Below, the band gaps of 9 crystals that contain silicon are shown. These values were obtained from PBE+D4 calculations in VASP. For the structures, an earlier relaxation with PBE was used. The mean atomic mass is not a result of the calculations. It follows from the formula.

| crystal | structure | mean atomic mass (u) | band gap (eV) |
|---|---|---|---|
| MgSiO3 | C2/m | 20.1 | 4.445 |
| SiO2 | P3_121 | 20.0 | 5.569 |
| SiO2 | P6_3/mmc | 20.0 | 5.288 |
| Si3N4 | I-43d | 20.0 | 4.040 |
| SrSi2 | I4_1/amd | 47.9 | 0.000 |
| Na2MgSi2O6 | R-3 | 20.2 | 3.152 |
| SiO2 | P4_32_12 | 20.0 | 5.425 |
| Si3N4 | P31c | 20.0 | 4.657 |
| Si3N4 | P6_3/m | 20.0 | 4.248 |

On the whole, the band gap is smaller in crystals whose mean atomic mass is higher. The trend is not without exceptions. Against this tendency, the band gap of MgSiO3 (4.445 eV) is larger than that of Si3N4 (I-43d) (4.040 eV), although MgSiO3 has a higher mean atomic mass (20.1 u against 20.0 u).

Of these crystals, 5 contain oxygen. Their mean band gap is 4.776 eV. For the others, it is 3.236 eV. At the top of the range in band gap stands SiO2 (P3_121), with 5.569 eV. At the bottom stands SrSi2, with 0.000 eV.

It is known that PBE+D4 usually gives band gaps smaller than those measured.